# Calculated values of distance to the site's neighbours and change in volume per atom across nitrogen-doped crystals that contain oxygen

For 10 nitrogen-doped crystals that contain oxygen, the distance to the site's neighbours and change in volume per atom were calculated with PET-OMat-S using UPET 0.3.1, and the results are collected in the table below.

| crystal | crystal structure | defect | mean distance to neighbours (Å) | change in volume (%) |
|---|---|---|---|---|
| RbLaO2 | R-3m | N-doped, cell of 28 atoms | 2.5196 | 0.61 |
| Mg2ZnO3 | P-3m1 | N-doped, cell of 24 atoms | 2.1340 | 0.57 |
| Li2PdO2 | Immm | N-doped, cell of 45 atoms | 2.0421 | 0.41 |
| MgZnO2 | P3m1 | N-doped, cell of 32 atoms | 2.0010 | 0.58 |
| AlInO3 | R-3 | N-doped, cell of 40 atoms | 1.9991 | 0.70 |
| ZnO | P4_2/mnm | N-doped, +3% biaxial strain in the (001) plane, cell of 32 atoms | 1.9588 | 0.33 |
| TeO2 | P4_32_12 | N-doped, cell of 24 atoms | 1.9545 | -1.15 |
| Na2Cu2TeO6 | C2/m | N-doped, cell of 44 atoms | 1.9405 | 0.28 |
| Ba2LaRuO6 | P-1 | N-doped, cell of 40 atoms | 1.6862 | 0.38 |
| Si2CO6 | C2 | N-doped, cell of 54 atoms | 1.5628 | 1.38 |

In this table, the change in volume per atom and the distance to the site's neighbours show no clear relationship. Of the crystals listed, N-doped Si2CO6 has the largest change in volume per atom (1.38 %) and N-doped TeO2 the smallest (-1.15 %).